Overview of the calculated in-plane Young's modulus and mean nearest-neighbour distance of sheets that contain aluminium

The table lists the calculated in-plane Young's modulus and mean nearest-neighbour distance of 10 sheets that contain aluminium. All values were obtained with PET-OMat-S in UPET.

```
crystal	in-plane Young's modulus (N/m)	mean nearest-neighbour distance (Å)
AlTe	21.69	2.63
Al2TeSe	48.95	2.57
AlSe	30.44	2.48
Al2SeS	69.85	2.40
AlGaSeS	67.09	2.39
Al4Ga2Se3S3	68.79	2.39
AlS	35.49	2.33
AlBP2	79.49	1.97
AlN	106.21	1.80
AlB3N4	179.78	1.50
```

In general, a higher in-plane Young's modulus is accompanied by a smaller mean nearest-neighbour distance. This trend is not followed by Al2SeS and AlS. For Al2SeS, the in-plane Young's modulus is 69.85 N/m and the mean nearest-neighbour distance is 2.40 Å, while for AlS they are 35.49 N/m and 2.33 Å. Thus the in-plane Young's modulus of Al2SeS is higher, but its mean nearest-neighbour distance is larger. The in-plane Young's modulus ranges from 21.69 N/m for AlTe to 179.78 N/m for AlB3N4.